Calculated birefringence and lattice parameter a for crystals of space group P4mm

For 15 crystals of space group P4mm we calculated the birefringence and lattice parameter a with PBEsol in the unnamed code, and the table collects the results.

```json
[
  {"crystal": "Ba2IClF2", "birefringence, extraordinary less ordinary index": -0.0465, "a (Å)": 4.4057},
  {"crystal": "CsNbO3", "birefringence, extraordinary less ordinary index": -0.2904, "a (Å)": 3.8197},
  {"crystal": "Th2BrN2Cl", "birefringence, extraordinary less ordinary index": -0.1714, "a (Å)": 4.0528},
  {"crystal": "BaCaTi2O6", "birefringence, extraordinary less ordinary index": -0.0932, "a (Å)": 3.8976},
  {"crystal": "CaTiO3", "birefringence, extraordinary less ordinary index": -0.1343, "a (Å)": 3.8028},
  {"crystal": "CaTi2PbO6", "birefringence, extraordinary less ordinary index": -0.1649, "a (Å)": 3.8418},
  {"crystal": "PbTiO3", "birefringence, extraordinary less ordinary index": -0.1047, "a (Å)": 3.8596},
  {"crystal": "TiGeO3", "birefringence, extraordinary less ordinary index": -0.0240, "a (Å)": 3.7160},
  {"crystal": "BaTiO3", "birefringence, extraordinary less ordinary index": -0.1429, "a (Å)": 3.9553},
  {"crystal": "CaTi2SnO6", "birefringence, extraordinary less ordinary index": -0.1918, "a (Å)": 3.7804},
  {"crystal": "KNbO3", "birefringence, extraordinary less ordinary index": -0.2254, "a (Å)": 3.9696},
  {"crystal": "BaSrCu2S2F2", "birefringence, extraordinary less ordinary index": -0.4180, "a (Å)": 3.9660},
  {"crystal": "ZrSnO3", "birefringence, extraordinary less ordinary index": -0.0643, "a (Å)": 4.0611},
  {"crystal": "RbNbO3", "birefringence, extraordinary less ordinary index": -0.3502, "a (Å)": 3.8248},
  {"crystal": "LiNbO3", "birefringence, extraordinary less ordinary index": -0.1699, "a (Å)": 3.8973}
]
```

If you scan the birefringence column, the top value belongs to TiGeO3 with -0.0240 and the bottom value to BaSrCu2S2F2 with -0.4180. Sorting by birefringence tells you little about the lattice parameter a. The two don't follow each other in any obvious way in this set.

These results say nothing about whether every crystal here can be made. Some are known only on paper.